# Crystals of four elements and their calculated bulk modulus, formation energy, Young's modulus and mean nearest-neighbour distance

The table lists the bulk modulus, formation energy, Young's modulus and mean nearest-neighbour distance of 7 crystals of four elements. All values were calculated with MACE-MPA-0 in MACE.

```
crystal      structure  bulk modulus (GPa)  formation energy (eV/atom)  Young's modulus (GPa)  mean nearest-neighbour distance (Å)
Si2GeSn2C3        Fmm2                 139                        0.39                 126.74                               2.0578
ScAl5In2N8        P2/m                 221                       -0.86                 323.94                               2.0995
Co3Ni3WMo         P3m1                 235                       -0.07                 282.59                               2.4898
CrAlCuSb          P2_1                  72                        0.15                  52.63                               2.5804
Zn4Ni2PdPt        Pmmm                 141                       -0.39                 124.86                               2.5815
Al2GaInSb4        Pmm2                  48                       -0.15                  59.59                               2.7065
Zr2Ti2Al3Ga       P2/m                 112                       -0.41                 155.46                               2.9030
```

The Young's modulus ranges from 52.63 GPa for CrAlCuSb to 323.94 GPa for ScAl5In2N8. Crystals with a higher bulk modulus tend to have a higher Young's modulus. The trend does not hold for Zn4Ni2PdPt relative to Zr2Ti2Al3Ga. The bulk modulus is higher for Zn4Ni2PdPt (141 GPa) than for Zr2Ti2Al3Ga (112 GPa). The Young's modulus of Zn4Ni2PdPt (124.86 GPa) is nonetheless lower than that of Zr2Ti2Al3Ga (155.46 GPa).